Results for crystals that contain caesium, density, band gap and density of states near the Fermi level

The table below lists density, band gap and density of states near the Fermi level for 8 crystals that contain caesium, all calculated with PBEsol in VASP 6.6.1.

```
crystal    structure  density (g/cm³)  band gap (eV)  DOS within 0.2 eV of the Fermi level (states/eV per atom)
CsZn4As3      P4/mmm            5.700           0.00                                                        0.1
Cs2CoAgF6      Fm-3m            5.578           0.00                                                        1.0
Cs2NaCoF6      Fm-3m            4.751           0.00                                                        0.8
CsFeSb        P4/nmm            4.710           0.00                                                        1.2
Cs4VGaAs4       I222            4.548           0.00                                                        0.2
CsScBr2Cl     P4/mmm            4.248           0.00                                                        0.5
Cs2SnPCl       P-6m2            3.681           0.00                                                        0.5
CsLi2CuS2      P-6m2            3.448           0.00                                                        0.2
```

For CsLi2CuS2 the density is 3.448 g/cm³, the lowest in the set, whereas CsZn4As3 reaches 5.700 g/cm³, the highest. Density and density of states near the Fermi level show no clear relation here.